For 6 crystals that contain carbon I ran G0W0@HSE06 calculations in VASP. The table shows the resulting minimum direct gaps. The crystal structures come from a prior r2SCAN relaxation. I didn't compute the mean atomic mass. It is simply worked out from the formula.

| crystal | structure | minimum direct gap (eV) | mean atomic mass (u) |
|---|---|---|---|
| ScIn3C3 | P6_3/mmc | 1.019 | 60.78 |
| ScGa3C3 | P6_3/mmc | 2.625 | 41.45 |
| CdCN2 | R-3m | 4.258 | 38.11 |
| ScAl3C3 | P6_3/mmc | 2.486 | 23.13 |
| SiC | P4_2/mnm | 4.141 | 20.05 |
| SiC | P6_3mc | 4.773 | 20.05 |

Of all the entries, SiC (P6_3mc) comes out with the largest minimum direct gap (4.773 eV), while the smallest minimum direct gap belongs to ScIn3C3 (1.019 eV). The minimum direct gap and the mean atomic mass run against each other fairly well: a larger minimum direct gap mostly means a lower mean atomic mass, with some exceptions. It doesn't hold for every pair. For ScGa3C3 I get a minimum direct gap of 2.625 eV and a mean atomic mass of 41.45 u, for ScAl3C3 a minimum direct gap of 2.486 eV and a mean atomic mass of 23.13 u, so ScGa3C3 has the larger minimum direct gap but its mean atomic mass is higher. Averaged over the 3 crystals that contain scandium, the minimum direct gap is 2.043 eV. For the rest it is 4.391 eV. Replacing one element by the next one down its group (ScAl3C3 2.486 eV, ScGa3C3 2.625 eV, ScIn3C3 1.019 eV) doesn't shift the minimum direct gap the same way every time.